### Computed values of mean nearest-neighbour distances for crystals that contain tin

For 18 crystals that contain tin, the mean nearest-neighbour distances were calculated with PBE using GPAW. The results are collected in the following table. The column for mean atomic mass requires no calculation of the kind described above. It is determined by the formula.

| crystal | structure | mean atomic mass (u) | mean nearest-neighbour distance (Å) |
|---|---|---|---|
| Si3SnC4 | R3m | 31 | 1.917 |
| Si3Sn | P2_1/m | 51 | 2.435 |
| GeSnS4 | Cmmm | 53 | 2.460 |
| Si4Ge7Sn | Cm | 62 | 2.439 |
| BaSn2PbO6 | P4/mmm | 68 | 2.238 |
| BaSn2PbO6 | Fm-3m | 68 | 2.244 |
| Si5GeSn4 | Cm | 69 | 2.496 |
| Si4Ge6SnPb | Pm | 73 | 2.455 |
| Mn3Cu3Sn2 | Amm2 | 74 | 2.634 |
| Ge7Sn | R3 | 78 | 2.523 |
| SnBiSbS4 | I-4m2 | 83 | 2.775 |
| Cu9AuSn2 | P3m1 | 84 | 2.609 |
| Ge3Sn2 | C2/m | 91 | 2.584 |
| GeSnSb2Se5 | Cm | 92 | 2.688 |
| Cu3Pd3Sn2 | R-3m | 93 | 2.657 |
| Sn2Pb2SeS3 | P4/mmm | 103 | 2.987 |
| CdSn2Te2Se | P3m1 | 114 | 3.051 |
| TaSn | P-3m1 | 150 | 2.774 |

Of the crystals in the table, CdSn2Te2Se has the largest mean nearest-neighbour distance (3.051 Å) and Si3SnC4 the smallest (1.917 Å). In most cases, a crystal with a higher mean atomic mass also has a larger mean nearest-neighbour distance. Cu3Pd3Sn2 and SnBiSbS4 run against this tendency. Cu3Pd3Sn2 has the higher mean atomic mass of the two (93 u against 83 u), yet its mean nearest-neighbour distance is smaller (2.657 Å against 2.775 Å).